We calculated the volume per atom and density of 9 crystals that contain sulfur with vdW-DF-C09, using SIESTA. The results are shown in the table below. The mean atomic mass is not a result of the calculations. It follows directly from the chemical formula.

| crystal | structure | mean atomic mass (u) | volume per atom (Å³) | density (g/cm³) |
|---|---|---|---|---|
| WS2 | P6_3/mmc | 82.65 | 17.44 | 7.87 |
| Hg2SeS | P3m1 | 128.05 | 27.97 | 7.60 |
| HfS2 | Pa-3 | 80.87 | 20.14 | 6.67 |
| CdHgTeS | P3m1 | 118.16 | 29.95 | 6.55 |
| MoS2 | R-3m | 53.36 | 17.01 | 5.21 |
| Mg5Te4S | I4/mmm | 66.40 | 24.73 | 4.46 |
| Mg2Zn4Te3S3 | Cm | 65.76 | 24.87 | 4.39 |
| AlInS2 | C2/c | 51.48 | 22.56 | 3.79 |
| AlPS4 | I222 | 31.03 | 23.22 | 2.22 |

There is a tendency in the table: where the density is higher, the mean atomic mass is usually higher as well. It is a tendency, not a strict law, so some crystals may not follow it. One exception is given by WS2 and Hg2SeS, with values of density of 7.87 g/cm³ and 7.60 g/cm³ and values of mean atomic mass of 82.65 u and 128.05 u. Here the crystal with the higher density, WS2, has the lower mean atomic mass. At first it may seem odd that Hg2SeS is less dense than WS2 while having heavier atoms. The explanation lies in the space each atom occupies: 27.97 Å³ in Hg2SeS against 17.44 Å³ in WS2. Since density is mean atomic mass over volume per atom, this is enough to make Hg2SeS the less dense crystal.